**Computed mean nearest-neighbour distance and density for crystals of space group Cmcm that contain boron**

For 11 crystals of space group Cmcm that contain boron, the mean nearest-neighbour distance and density given below were obtained from PET-MAD-S 1.6 calculations carried out in UPET.

```
crystal  mean nearest-neighbour distance (Å)  density (g/cm³)
Re3B                                   2.230           19.056
NaBBr4                                 2.183            3.161
AlWB                                   2.161           10.679
NbB                                    2.152            7.504
TaB                                    2.144           14.180
MoB                                    2.085            8.593
NaBCl4                                 2.038            2.032
VB                                     2.009            5.695
NiB                                    1.935            7.318
NaBF4                                  1.549            2.627
NaBH4                                  1.395            1.069
```

The density ranges from 1.069 g/cm³ for NaBH4 to 19.056 g/cm³ for Re3B. A higher density is, for most entries, accompanied by a larger mean nearest-neighbour distance. MoB and NaBBr4 run counter to this tendency. With 8.593 g/cm³, MoB has a higher density than NaBBr4 with 3.161 g/cm³, but a smaller mean nearest-neighbour distance: 2.085 Å compared with 2.183 Å. The mean density is 2.222 g/cm³ for the 4 crystals that contain sodium and 10.432 g/cm³ for all other crystals in the table.